The table below gives the calculated quasiparticle mass enhancements of 17 crystals that contain molybdenum, obtained with PBEsol+DMFT in w2dynamics. Before the calculations, the structures were relaxed using r2SCAN. The calculations assume a paramagnet at 600 K. Note on the columns: the mean atomic mass is taken from the formula, not calculated.

| crystal | structure | mean atomic mass (u) | mass enhancement |
|---|---|---|---|
| CrMoP2 | P-6m2 | 52 | 1.286 |
| RhMo3 | Pm-3n | 98 | 1.171 |
| TaRh6Mo | P-6m2 | 112 | 1.163 |
| Nb2CrMoN2 | P4mm | 60 | 1.150 |
| Zr2Mo2C3N | R-3m | 53 | 1.145 |
| Nb3Al2Mo3 | R32 | 78 | 1.119 |
| MoN | WC type | 55 | 1.112 |
| TiTaMo4 | Cmmm | 102 | 1.088 |
| MoB | I4_1/amd | 53 | 1.081 |
| MoAs2 | C2/m | 82 | 1.080 |
| W2Mo4Si3 | C2 | 93 | 1.075 |
| TaMoC2 | Pmm2 | 75 | 1.059 |
| TaWMoN3 | R3 | 84 | 1.059 |
| Ta2WMoN4 | Amm2 | 87 | 1.054 |
| MoPb3O8 | Immm | 70 | 1.044 |
| TaMoCN | Pmm2 | 76 | 1.043 |
| ZrW2MoN2 | Amm2 | 97 | 1.035 |

The quasiparticle mass enhancement ranges from 1.035 for ZrW2MoN2 to 1.286 for CrMoP2. The quasiparticle mass enhancement and the mean atomic mass do not appear to be related here in any clear way.